# Results for crystals that contain sulfur: band gaps

The values of band gaps shown here for 9 crystals that contain sulfur were obtained from calculations with PBE0, run in VASP 6.6.1. All crystals were first relaxed with rVV10, and the calculations were then performed on the relaxed structures. The mean atomic mass depends only on the formula of a crystal and is therefore not part of the calculated results.

| crystal | structure | mean atomic mass (u) | band gap (eV) |
|---|---|---|---|
| Ge4Sn4Te9S3 | P1 | 100.5 | 1.49 |
| GeSnBi4S8 | C2/m | 91.7 | 1.66 |
| Ge2Sn2Te3S3 | P2_1 | 86.2 | 1.52 |
| SnS | Pnma | 75.4 | 2.22 |
| WMoS4 | P-6m2 | 68.0 | 2.09 |
| Ge2Sn2TeS5 | P2_1 | 67.1 | 2.61 |
| GeSnS3 | P2_1/c | 57.5 | 2.74 |
| ScGe2SbS5 | P3m1 | 52.5 | 1.80 |
| GeS | Pnma | 52.3 | 2.70 |

In band gap, the table spans from Ge4Sn4Te9S3, at 1.49 eV, up to GeSnS3, at 2.74 eV. On the whole, mean atomic mass and band gap move in opposite directions here: where the mean atomic mass is higher, the band gap is mostly smaller. The comparison of SnS with ScGe2SbS5 runs against the tendency: the mean atomic mass of SnS is higher (75.4 u against 52.5 u), whereas its band gap is larger (2.22 eV against 1.80 eV). WMoS4 and Ge2Sn2TeS5 have nearly the same mean atomic mass (68.0 u and 67.1 u), yet their band gaps differ clearly: 2.09 eV and 2.61 eV. Whether every crystal considered here can be made is not something these calculations can establish, and some exist only on paper.